**Density and mean nearest-neighbour distance of crystals of space group C2/m**

For this table we took 11 crystals of space group C2/m and ran MACE-MPA-0 calculations in MACE 0.3.16 to get their density and mean nearest-neighbour distance. The mean atomic mass column came from the formulas, not from the calculations.

| crystal | density (g/cm³) | mean atomic mass (u) | mean nearest-neighbour distance (Å) |
|---|---|---|---|
| GeSnTe2 | 6.2 | 111.63 | 3.0509 |
| Al5Cu | 3.5 | 33.08 | 2.7739 |
| NaLi2Bi3S6 | 5.2 | 71.35 | 2.7540 |
| Ni5Pt | 11.4 | 81.42 | 2.5343 |
| Co3Cu2 | 8.9 | 60.78 | 2.4887 |
| Si7Ge | 2.7 | 33.65 | 2.3701 |
| K2BaSnO4 | 4.5 | 49.78 | 2.3415 |
| Ta2Nb2Mo2C3 | 10.7 | 86.18 | 2.1498 |
| BaHf2O5 | 7.8 | 71.79 | 2.0986 |
| Si2C | 2.8 | 22.73 | 1.8186 |
| Fe3P2O10 | 3.6 | 25.96 | 1.6771 |

We saw mean atomic mass follow density in the main, so that a higher density usually went with a higher mean atomic mass. One exception was Ni5Pt against GeSnTe2. Ni5Pt had the higher density (11.4 g/cm³ against 6.2 g/cm³), yet its mean atomic mass was lower, 81.42 u against 111.63 u. The lower density of GeSnTe2 compared with Ni5Pt came entirely from volume. Its atoms took up 29.79 Å³ each, against 11.82 Å³ for Ni5Pt, which outweighed their greater mass.